This entry covers 6 crystals of space group P-4m2 that contain oxygen. Their lattice parameter a and density come from PET-OMAD-S+D3(BJ) calculations run in UPET 0.3.1. Unlike the other columns, the mean atomic mass is not computed but simply read off from the formula.

```
crystal    a (Å)  mean atomic mass (u)  density (g/cm³)
LuTaO4     3.489                 69.99             10.7
SnSO       3.625                 55.59              5.2
ScTaO4     3.465                 48.32              7.9
Zr2HfGeO8  3.493                 46.80              7.3
ZrTiO4     3.459                 33.85              5.5
ZrSi3O8    5.463                 25.29              2.1
```

Crystals with a higher density mostly have a higher mean atomic mass as well. It does not hold for Zr2HfGeO8 and SnSO. Here the crystal with the higher density, Zr2HfGeO8 (7.3 g/cm³ against 5.2 g/cm³), is also the one whose mean atomic mass is lower (46.80 u against 55.59 u).

The lower density of SnSO comes from the room its atoms take up, 17.7 Å³ per atom against 10.6 Å³ for Zr2HfGeO8. This outweighs their greater mass, since density is mean atomic mass divided by volume per atom. Averaged over the 3 crystals that contain zirconium, the density is 5.0 g/cm³. For the rest it is 7.9 g/cm³. The density ranges from 2.1 g/cm³ for ZrSi3O8 up to 10.7 g/cm³ for LuTaO4.